In the unnamed code, with PBEsol, the mean nearest-neighbour distance and formation energy were calculated for 14 crystals of space group P-62m, and the table reports the results.

| crystal | mean nearest-neighbour distance (Å) | formation energy (eV/atom) |
|---|---|---|
| Ca2PH3O6 | 1.404 | -2.01 |
| ZrTi5O6 | 2.050 | -2.70 |
| ZrO | 2.171 | -2.79 |
| BaSr5O6 | 2.521 | -2.70 |
| Hf3P2S3 | 2.540 | -1.20 |
| ZrRuSi | 2.562 | -0.99 |
| ZrRuAs | 2.592 | -0.92 |
| Zr3Al3PdRh2 | 2.650 | -0.85 |
| CaAgP | 2.718 | -0.82 |
| ThCoSn | 2.807 | -0.57 |
| CoSb6S2 | 2.818 | 0.17 |
| CoSb6Se2 | 2.845 | 0.12 |
| CoSb6Te2 | 2.886 | 0.13 |
| NdCdPd | 2.889 | -0.62 |

The largest mean nearest-neighbour distance in the table belongs to NdCdPd (2.889 Å), the smallest to Ca2PH3O6 (1.404 Å). Crystals with a larger mean nearest-neighbour distance mostly have a higher formation energy as well. With a mean nearest-neighbour distance of 2.889 Å, NdCdPd exceeds CoSb6S2 (2.818 Å) in this respect, yet the formation energy of NdCdPd, -0.62 eV/atom, is lower than that of CoSb6S2, 0.17 eV/atom. Another exception is ZrO compared with Ca2PH3O6. Although the mean nearest-neighbour distance of ZrO is larger (2.171 Å versus 1.404 Å), its formation energy (-2.79 eV/atom) is lower than that of Ca2PH3O6 (-2.01 eV/atom). Nearly equal in mean nearest-neighbour distance, at 2.521 Å and 2.540 Å, BaSr5O6 and Hf3P2S3 still differ clearly in formation energy, at -2.70 eV/atom and -1.20 eV/atom.